All values in the table were calculated with r2SCAN using the unnamed code. They cover the isotopically pure lattice thermal conductivity at 300 K, minimum optical phonon frequency, mean nearest-neighbour distance and minimum direct gap of 11 crystals of space group R3m that contain arsenic.

\begin{tabular}{lrrrr}
\hline
crystal & lattice thermal conductivity at 300 K, single isotopes (W/(m K)) & min. optical phonon at Γ (cm⁻¹) & mean nearest-neighbour distance (Å) & minimum direct gap (eV) \\
\hline
AlGa2In2As5 & 18 & 36 & 2.4889 & 0.36 \\
AlIn4As2P3 & 20 & 36 & 2.5196 & 0.83 \\
Al4CdAs4S & 20 & 42 & 2.4331 & 2.05 \\
In7As6P & 22 & 26 & 2.6249 & 0.18 \\
AlIn3As2P2 & 23 & 41 & 2.5127 & 0.92 \\
Al3In2As2P3 & 24 & 41 & 2.4322 & 1.55 \\
Al3GaInAs5 & 25 & 42 & 2.4698 & 0.94 \\
AlGa4As2P3 & 33 & 51 & 2.3815 & 1.61 \\
Al7Sb3As4 & 36 & 35 & 2.5124 & 0.98 \\
Al7Sb2As4P & 36 & 37 & 2.4704 & 1.20 \\
Al7Sb6As & 38 & 32 & 2.6254 & 0.82 \\
\hline
\end{tabular}

Al7Sb6As has the largest mean nearest-neighbour distance in the table (2.6254 Å), and AlGa4As2P3 has the smallest mean nearest-neighbour distance (2.3815 Å). Mean nearest-neighbour distance and minimum optical phonon frequency mostly move in opposite directions in this set. AlIn3As2P2 and AlGa2In2As5 do not follow this: AlIn3As2P2 has the larger mean nearest-neighbour distance (2.5127 Å against 2.4889 Å), but its minimum optical phonon frequency is higher (41 cm⁻¹ against 36 cm⁻¹).